### Ionisation energy, mean nearest-neighbour distance and band gap of films with (010) faces

The calculations used PBEsol in the unnamed plane-wave code and cover 11 films with (010) faces. For each, the table gives the ionisation energy, mean nearest-neighbour distance and band gap.

| crystal | crystal structure | film | ionisation energy (eV) | mean nearest-neighbour distance (Å) | band gap (eV) |
|---|---|---|---|---|---|
| NbVO5(010) | Cm | 9.2 Å | 6.68 | 1.74 | 1.7 |
| Zn2SiO4(010) | Pbam | 9.4 Å | 5.68 | 1.83 | 2.1 |
| ScAlIn2N4(010) | Cm | 5.1 Å | 4.90 | 1.95 | 1.0 |
| Al2In2PN3(010) | Cm | 5.3 Å | 5.33 | 1.97 | 0.8 |
| SrS3(010) | Aea2 | 4.0 Å | 4.77 | 2.30 | 1.5 |
| GaIn3P4(010) | Cm | 4.1 Å | 5.45 | 2.40 | 1.7 |
| AlAuAsBr(010) | Cc | 9.1 Å | 5.30 | 2.42 | 1.7 |
| Ga3InSbAs3(010) | Cm | 4.2 Å | 5.12 | 2.46 | 1.4 |
| Ga10Hg5Te4Se6(010) | – | 9 Å, Te at the surface | 4.76 | 2.59 | 0.5 |
| Zn2CdHg2Te5(010) | Imm2 | 4.5 Å | 5.07 | 2.65 | 1.5 |
| Al2Ga3InSb6(010) | Cm | 19.7 Å | 4.59 | 2.66 | 0.5 |

The mean band gap is 1.0 eV among the 4 crystals that contain aluminium and 1.5 eV among the others. A larger band gap generally goes with a higher ionisation energy, although not in every case. A departure from this pattern appears for SrS3(010) and Al2In2PN3(010). The band gap is larger for SrS3(010) (1.5 eV) than for Al2In2PN3(010) (0.8 eV), yet the ionisation energy is lower for SrS3(010) (4.77 eV) than for Al2In2PN3(010) (5.33 eV).